The table below lists the maximum atomic spin moment and density of 10 crystals that contain cobalt, all calculated with PBE in VASP.

| crystal | max. spin moment of an atom (μB) | density (g/cm³) |
|---|---|---|
| CoNi3PdPt3 (Pmm2) | 1.978 | 14.3 |
| TiCoPtMo (F-43m) | 0.410 | 11.6 |
| CoRh (Imma) | 1.806 | 10.5 |
| TiTaCo6 (P4/mmm) | 1.064 | 10.2 |
| Fe6CoPt (P4/mmm) | 2.754 | 9.9 |
| CoNiCu2 (P4mm) | 1.660 | 8.9 |
| HfCoO3 (R3c) | 2.455 | 8.2 |
| AlCo2Ni (Pmmm) | 1.116 | 7.4 |
| Al3CoNi2 (Cmmm) | 0.256 | 6.0 |
| KCoO2 (I-42d) | 2.172 | 3.6 |

Fe6CoPt has the largest maximum atomic spin moment here, 2.754 μB, while Al3CoNi2 has the smallest maximum atomic spin moment, 0.256 μB. For these crystals, the density and the maximum atomic spin moment seem to vary independently of each other.